**The mean nearest-neighbour distance, density and formation energy of some crystals of space group Pmm2**

For 8 crystals of space group Pmm2, we worked out the mean nearest-neighbour distance, density and formation energy. The method was PBEsol, and the program was VASP. The table shows the values.

| crystal | mean nearest-neighbour distance (Å) | density (g/cm³) | formation energy (eV/atom) |
|---|---|---|---|
| Ti2InTlS6 | 2.41 | 4.47 | −0.75 |
| Ta3NbS10 | 2.35 | 4.73 | −0.66 |
| ScAgTeS | 2.55 | 5.84 | −0.94 |
| ZrTiTaV | 2.77 | 8.98 | 0.14 |
| Ni3Ag3Sn2 | 2.71 | 10.04 | 0.02 |
| In2CuAg5 | 2.85 | 10.11 | −0.03 |
| HfNb2WN4 | 2.17 | 11.95 | −1.23 |
| Zn3Pt3As2 | 2.60 | 12.59 | −0.16 |

In most cases, a larger mean nearest-neighbour distance goes with a higher formation energy. There may be exceptions. The trend does not hold for ScAgTeS and Ta3NbS10. ScAgTeS has a mean nearest-neighbour distance of 2.55 Å and Ta3NbS10 one of 2.35 Å. Still, the formation energy of ScAgTeS is lower: −0.94 eV/atom against −0.66 eV/atom. In the table, the mean nearest-neighbour distance ranges from 2.17 Å for HfNb2WN4 to 2.85 Å for In2CuAg5. So In2CuAg5 has the largest mean nearest-neighbour distance and HfNb2WN4 the smallest mean nearest-neighbour distance.